Crystals that contain niobium compared by mean nearest-neighbour distance, density and formation energy

For 14 crystals that contain niobium, the mean nearest-neighbour distance, density and formation energy below were calculated with PBE in Quantum ESPRESSO 7.5. The mean atomic mass is not a calculated result. It follows from the formula.

| crystal | mean nearest-neighbour distance (Å) | density (g/cm³) | mean atomic mass (u) | formation energy (eV/atom) |
|---|---|---|---|---|
| NbMo3 (Cu3Au type) | 2.87 | 9.48 | 95.19 | 0.43 |
| TaNb4 (Fmmm) | 2.86 | 10.12 | 110.51 | 0.00 |
| NbAl12 (Im-3) | 2.77 | 3.08 | 32.05 | -0.09 |
| NbAl10W (P312) | 2.77 | 4.76 | 45.55 | -0.19 |
| NbAl2Ni (I-4m2) | 2.69 | 5.75 | 51.39 | -0.27 |
| TiNbRu2 (Pmma) | 2.65 | 9.31 | 85.73 | -0.48 |
| MgNb2Se6 (P4_2/mnm) | 2.55 | 5.09 | 75.99 | -0.65 |
| Zr2TiNbN4 (C2/m) | 2.20 | 7.06 | 47.41 | -1.55 |
| Nb5VN6 (P-6m2) | 2.18 | 7.98 | 49.96 | -1.11 |
| Nb2IrWO8 (Cmm2) | 2.00 | 8.24 | 57.49 | -1.96 |
| NbSiC2 (P6_3mc) | 1.97 | 4.84 | 36.25 | 0.10 |
| YNbO4 (I4_1/a) | 1.96 | 5.37 | 40.97 | -3.18 |
| NbAlO4 (P-4m2) | 1.91 | 5.03 | 30.65 | -2.60 |
| NbAsO5 (P4/nmm) | 1.71 | 4.35 | 35.40 | -1.88 |

At 0.43 eV/atom, the formation energy of NbMo3 is the highest. At -3.18 eV/atom, that of YNbO4 is the lowest. Crystals with a higher formation energy mostly have a larger mean nearest-neighbour distance. Compare NbSiC2 and TiNbRu2: NbSiC2 has the higher formation energy (0.10 eV/atom, -0.48 eV/atom), but the smaller mean nearest-neighbour distance (1.97 Å, 2.65 Å). The mean formation energy is -2.41 eV/atom among the 4 crystals that contain oxygen and -0.38 eV/atom among the rest.